### Band gaps for a set of crystals of four elements

Below are calculated band gaps for 16 crystals of four elements. The calculations used G0W0@PBE and ran in VASP. Before these calculations, the structures had been relaxed with PBE. The mean atomic mass is bookkeeping. It follows from the formula of each crystal.

| crystal | structure | band gap (eV) | mean atomic mass (u) |
|---|---|---|---|
| LiNiBrO6 | P312 | 2.10 | 26.8 |
| YAlGaN3 | Imm2 | 2.15 | 37.9 |
| Li2TaSbO6 | R3 | 4.68 | 41.3 |
| Na3VAs2Cl2 | Fmm2 | 2.06 | 42.6 |
| Mg2Zn2SeS3 | P3m1 | 2.93 | 44.3 |
| NaLiTa2O6 | R3 | 4.79 | 48.8 |
| Na2CuBr2Cl | P3m1 | 2.89 | 50.8 |
| Al4Sb2AsP | P-42m | 1.20 | 57.2 |
| NaCaIn3P4 | P-43m | 0.81 | 59.0 |
| NaLiIr2O4 | P2/m | 2.59 | 59.8 |
| La2AlBiO6 | R-3 | 3.02 | 61.0 |
| AlInAsP | P3m1 | 1.34 | 61.9 |
| AlGa2SbAs2 | I-4m2 | 0.85 | 73.0 |
| ZrHfPb2O6 | Cm | 3.52 | 78.0 |
| Cs2HgPbF6 | P4/mmm | 2.89 | 78.8 |
| MgZn2Te2Se | P3m1 | 1.32 | 81.5 |

The band gap and the mean atomic mass vary here without a clear connection. Whether all of these crystals can be made is a separate question. These calculations do not answer it. Some of the crystals are known only on paper.